The table below gives the maximum shift of a host atom and defect formation energy of 12 point defects in crystals that contain arsenic, all calculated with PBEsol in VASP 6.6.1.

```
crystal      crystal structure                                             defect  max. shift of a host atom (Å)  defect formation energy (eV)
ZrCuSiAs                P4/nmm                Cu-on-As antisite, cell of 32 atoms                          0.045                          1.76
Be2SiGeAs4                 I-4  Si-on-Be antisite (site 2 of 2), cell of 40 atoms                          0.127                          2.16
Ga2AsN                     R3m         Ga vacancy (4-fold site), cell of 27 atoms                          0.474                          0.48
W2As3                     C2/m          W vacancy (6-fold site), cell of 29 atoms                          0.137                          1.47
GaInSbAs                   R3m                       In vacancy, cell of 27 atoms                          0.364                          2.97
In3Sb2As                  P3m1                       As vacancy, cell of 23 atoms                          1.032                          1.97
RbZn4As3                P4/mmm                       Rb vacancy, cell of 31 atoms                          0.077                          2.00
In3SbAsP                    Cm                Sb-on-As antisite, cell of 36 atoms                          0.142                          0.35
In2BAsP2                 I-4m2                 As-on-B antisite, cell of 30 atoms                          0.470                         −1.07
Al2SbAs                   P3m1                  As interstitial, cell of 37 atoms                          1.403                          1.79
Ca2Mg4Bi3As               P3m1  Mg-on-Ca antisite (6-fold site), cell of 30 atoms                          0.103                          1.74
Al10Sb5As4P                 P1                  Al interstitial, cell of 41 atoms                          0.189                          2.13
```

Sorting by maximum shift of a host atom does not sort the defect formation energy in any recognizable way. Averaged over the 5 crystals that contain antimony, the maximum shift of a host atom is 0.626 Å, against 0.205 Å for the rest. The As interstitial in Al2SbAs has the largest maximum shift of a host atom in the table (1.403 Å). The smallest maximum shift of a host atom belongs to the Cu-on-As antisite in ZrCuSiAs (0.045 Å). Each defect is neutral, and its energy is taken relative to the pure elements with which atoms are exchanged.